## Calculated band gap and volume per atom of crystals of space group I4/mmm that contain sulfur

This table gives band gap and volume per atom for 10 crystals of space group I4/mmm that contain sulfur, all values calculated with r2SCAN in GPAW.

```
crystal     band gap (eV)  volume per atom (Å³)
InS                 0.201                 29.00
NaAgS               2.171                 27.72
CdPb3Se2S2          0.293                 26.45
CdPb2SeS2           0.294                 25.46
Ge3Te2S             0.000                 24.29
Cd3PbSe2S2          0.000                 23.15
W2S5O               0.000                 22.89
BaAu2S2             0.187                 22.76
CdCu2S2             0.000                 16.61
BeCu2S2             0.000                 14.56
```

Of the crystals listed, InS has the largest volume per atom (29.00 Å³) and BeCu2S2 the smallest volume per atom (14.56 Å³). The band gap broadly follows the volume per atom: crystals whose volume per atom is larger mostly have a larger band gap.

Ge3Te2S departs from this: its volume per atom is larger than that of BaAu2S2 (24.29 Å³ against 22.76 Å³), yet its band gap is smaller (0.000 eV against 0.187 eV). The comparison of InS with CdPb2SeS2 also runs counter to the tendency. The volume per atom of InS is larger (29.00 Å³ against 25.46 Å³), while its band gap (0.201 eV) is smaller than that of CdPb2SeS2 (0.294 eV).